**Computed ionisation energy, electron affinity and band gap of selected films with (11-20) faces**

The ionisation energy, electron affinity and band gap of 15 films with (11-20) faces were computed with SIESTA 5.4.2, using PBEsol, and are shown in the following table. Before these calculations, all structures were relaxed with PBE.

<table>
<tr><th>crystal</th><th>crystal structure</th><th>film</th><th>ionisation energy (eV)</th><th>electron affinity (eV)</th><th>band gap (eV)</th></tr>
<tr><td>ZnSnN2(11-20)</td><td>R3m</td><td>6.8 Å</td><td>5.112</td><td>4.81</td><td>0.3</td></tr>
<tr><td>Cs2PtI3Cl3(11-20)</td><td>R3m</td><td>16.1 Å</td><td>5.735</td><td>4.67</td><td>1.1</td></tr>
<tr><td>HgAs2O6(11-20)</td><td>P-31m</td><td>5.0 Å</td><td>7.137</td><td>4.65</td><td>2.5</td></tr>
<tr><td>Ga2PN(11-20)</td><td>P3m1</td><td>7.1 Å</td><td>5.326</td><td>4.26</td><td>1.1</td></tr>
<tr><td>CdS(11-20)</td><td>wurtzite</td><td>8.4 Å</td><td>6.175</td><td>4.21</td><td>2.0</td></tr>
<tr><td>MgTiO3(11-20)</td><td>R-3</td><td>7.6 Å</td><td>6.667</td><td>3.92</td><td>2.7</td></tr>
<tr><td>Ga3AlN4(11-20)</td><td>P3m1</td><td>8.0 Å</td><td>5.713</td><td>3.89</td><td>1.8</td></tr>
<tr><td>GaInSbAs(11-20)</td><td>R3m</td><td>8.8 Å</td><td>4.717</td><td>3.87</td><td>0.9</td></tr>
<tr><td>Ga4InSb5(11-20)</td><td>R3m</td><td>4.5 Å</td><td>4.788</td><td>3.73</td><td>1.1</td></tr>
<tr><td>GaAlAs2(11-20)</td><td>P3m1</td><td>8.1 Å</td><td>5.328</td><td>3.72</td><td>1.6</td></tr>
<tr><td>GaInP2(11-20)</td><td>P3m1</td><td>4.0 Å</td><td>5.614</td><td>3.71</td><td>1.9</td></tr>
<tr><td>ScZnInO4(11-20)</td><td>R3m</td><td>8.6 Å</td><td>5.334</td><td>3.57</td><td>1.8</td></tr>
<tr><td>CdHgAsI(11-20)</td><td>R3m</td><td>4.6 Å</td><td>5.504</td><td>3.31</td><td>2.2</td></tr>
<tr><td>AlGaAsN(11-20)</td><td>P3m1</td><td>3.6 Å</td><td>5.442</td><td>3.20</td><td>2.2</td></tr>
<tr><td>KBrO3(11-20)</td><td>R3m</td><td>18.1 Å</td><td>6.330</td><td>2.37</td><td>4.0</td></tr>
</table>

As a rule, the ionisation energy is higher where the band gap is larger, though the rule is not strict. One exception is AlGaAsN(11-20). Its band gap is larger than that of Cs2PtI3Cl3(11-20) (2.2 eV against 1.1 eV), and still its ionisation energy, at 5.442 eV, is lower than that of Cs2PtI3Cl3(11-20), at 5.735 eV.

Likewise, CdHgAsI(11-20) does not follow the tendency when set beside Ga3AlN4(11-20). Although CdHgAsI(11-20) has a larger band gap than Ga3AlN4(11-20) (2.2 eV and 1.8 eV), its ionisation energy is lower, at 5.504 eV against 5.713 eV for Ga3AlN4(11-20). The mean band gap is 2.8 eV for the 4 crystals that contain oxygen and 1.5 eV for all others.